The net spin moments per atom shown below were not measured but calculated, with PBEsol in VASP 6.6.1, for 10 crystals that contain chromium. The mean atomic mass is listed only for comparison, since it can be found from the formula without any calculation.

\begin{tabular}{lrrr}
\hline
crystal & structure & net moment per atom (μB) & mean atomic mass (u) \\
\hline
TaCrN2 & P3m1 & 0.3 & 65.2 \\
Cr2Pd5Pt & I4/mmm & 0.6 & 103.9 \\
CrO2 & Pbcn & 0.7 & 28.0 \\
ZnCrSe2 & P3m1 & 1.0 & 68.8 \\
Zr2HfCrN4 & C2/m & 0.1 & 58.6 \\
Cr5AlSi4 & P4/mmm & 0.6 & 39.9 \\
Cr4C3N & Pm-3m & 0.6 & 32.3 \\
CrFeNi2 & Pmmm & 0.0 & 56.3 \\
KLaCrO3 & Imm2 & 0.0 & 46.3 \\
Cr4CN3 & Pmmm & 0.8 & 32.8 \\
\hline
\end{tabular}

For these crystals, the mean atomic mass varies without any clear link to the net spin moment per atom.